Using VASP with r2SCAN+rVV10, the band gap and electron affinity were calculated for each of 13 sheets that contain chlorine, and the table records the results. We took the crystal structures as previously relaxed with PBE+D3(BJ).

```
crystal,form,band gap (eV),electron affinity (eV)
VCl3,single layer,0.57,6.0
VClO,single layer,0.16,5.4
TiCl3,2 layers,0.28,5.3
ZrHfN2Cl2,2 layers,2.28,4.6
LiBiCl4,single layer,3.30,4.5
ScCl3,4 layers,4.20,4.2
CdCl2,"parallel, Cl over Cd",4.38,4.0
CuCl,4 layers,2.53,3.4
MgCdCl4,single layer,4.90,3.4
ZnCl2,single layer,5.29,2.9
AlCl3,single layer,6.26,2.0
Mg2BrCl3,2 layers,6.25,2.0
MgCl2,4 layers,6.50,1.9
```

Crystals with a larger electron affinity mostly had a smaller band gap, though the tendency was not strict. One exception was ScCl3. Its electron affinity of 4.2 eV was larger than the 3.4 eV of CuCl, but its band gap of 4.20 eV was larger than the 2.53 eV of CuCl. The largest electron affinity in the table belonged to VCl3, at 6.0 eV, while MgCl2 had the smallest electron affinity, at 1.9 eV.